## Calculated formation energy and band gap of crystals of space group I4mm

The table that follows gathers 9 crystals of space group I4mm together with their formation energy and band gap. The values are not measured but calculated, with PBE as implemented in ABINIT 10.8.3. The column of mean atomic masses stands apart from the others: its values follow from the composition alone.

| crystal | formation energy (eV/atom) | mean atomic mass (u) | band gap (eV) |
|---|---|---|---|
| Cs5Sr2Bi2Sb | -0.550 | 137.95 | 0.00 |
| Cs2SnI4BrCl | -1.188 | 111.94 | 0.46 |
| Rb2SnI4BrCl | -1.135 | 101.40 | 0.42 |
| Ge4SnTe3Se2 | -0.135 | 95.00 | 0.33 |
| K2SnI4BrCl | -1.094 | 91.10 | 0.41 |
| K2WBr5Cl | -1.137 | 77.45 | 0.00 |
| BaTi4Pb3O12 | -2.499 | 57.12 | 1.99 |
| Ba3Ti4PbO12 | -2.886 | 50.13 | 2.03 |
| Sc2AlGa2N5 | -0.963 | 32.64 | 0.42 |

By and large, band gap and formation energy run against each other in this table. Consider Sc2AlGa2N5 and K2WBr5Cl. The band gap is 0.42 eV for Sc2AlGa2N5 and 0.00 eV for K2WBr5Cl, so Sc2AlGa2N5 has the larger band gap. Its formation energy, however, is higher: -0.963 eV/atom, as against -1.137 eV/atom.